For 12 crystals of space group P1, we compute the effective hole mass, density and effective electron mass with r2SCAN, using VASP 6.6.1, and collect the results in the table below. The column for mean atomic mass needs no calculation, since the formula alone determines it.

```
crystal        hole mass (mₑ)  mean atomic mass (u)  density (g/cm³)  electron mass (mₑ)
SiSn3Se7S                0.65                  80.8            4.383               0.329
Al2CuAgTe4               0.31                  92.0            5.236               0.142
Al2Ga4As5P               0.23                  61.5            4.571               0.184
ZnCd2HgS4                0.36                  77.4            5.353               0.134
Hf3Si6Ge3N16             2.23                  40.9            5.534               0.483
Ta2SbAsO8                1.22                  57.2            7.142               1.429
AlIn3As2P2               0.19                  72.9            4.735               0.082
ZrTiSi2N4O2              2.08                  28.3            3.264               2.622
Cd4TeSeS2                0.29                  90.0            5.238               0.115
ScAlGa2In4O12            2.16                  43.1            5.910               0.270
Mg3ZnSi2Ge2N8            1.53                  28.2            4.242               0.301
ZrZnCu2Se3S              0.68                  69.1            5.159               0.600
```

The effective hole mass ranges from 0.19 mₑ for AlIn3As2P2 up to 2.23 mₑ for Hf3Si6Ge3N16. Crystals with a larger effective hole mass tend to have a larger effective electron mass as well.

ScAlGa2In4O12 does not follow this trend. Its effective hole mass is larger than that of ZrZnCu2Se3S (2.16 mₑ against 0.68 mₑ), but its effective electron mass is smaller (0.270 mₑ against 0.600 mₑ). If we split the table, the 3 crystals that contain nitrogen reach a mean effective hole mass of 1.95 mₑ, and the rest reach 0.68 mₑ.